# Crystals of space group P-43m: formation energy, elastic constant C12 and maximum zone-centre phonon frequency without LO shift

The following table gives the formation energy, elastic constant C12 and maximum zone-centre phonon frequency without LO shift for 11 crystals of space group P-43m. The values are results of PBEsol calculations run in VASP 6.6.1.

\begin{tabular}{lrrr}
\hline
crystal & formation energy (eV/atom) & C12 (GPa) & max. phonon at Γ, no LO shift (cm⁻¹) \\
\hline
Rb4HfSe4 & -1.200 & 9 & 235.17 \\
Mg4TeSe3 & -1.102 & 39 & 312.25 \\
Mg3ZnSe4 & -1.066 & 45 & 305.05 \\
Na3LuCdSe4 & -0.908 & 33 & 247.24 \\
ScB3N4 & -0.785 & 207 & 1003.57 \\
Mg3Ag2Se4 & -0.769 & 44 & 279.54 \\
Al3InP4 & -0.473 & 63 & 423.20 \\
Al4As3P & -0.465 & 57 & 394.91 \\
Si5Ge3 & 0.011 & 55 & 466.24 \\
In3BSb4 & 0.170 & 41 & 450.17 \\
Ag4BrN & 0.542 & 54 & 587.83 \\
\hline
\end{tabular}

The maximum zone-centre phonon frequency without LO shift and the formation energy show a broad tendency to go together. Crystals with a higher maximum zone-centre phonon frequency without LO shift mostly also have a higher formation energy. The trend does not hold for all pairs. The maximum zone-centre phonon frequency without LO shift of ScB3N4 is higher than that of Al4As3P (1003.57 cm⁻¹ against 394.91 cm⁻¹), but its formation energy is lower (-0.785 eV/atom against -0.465 eV/atom).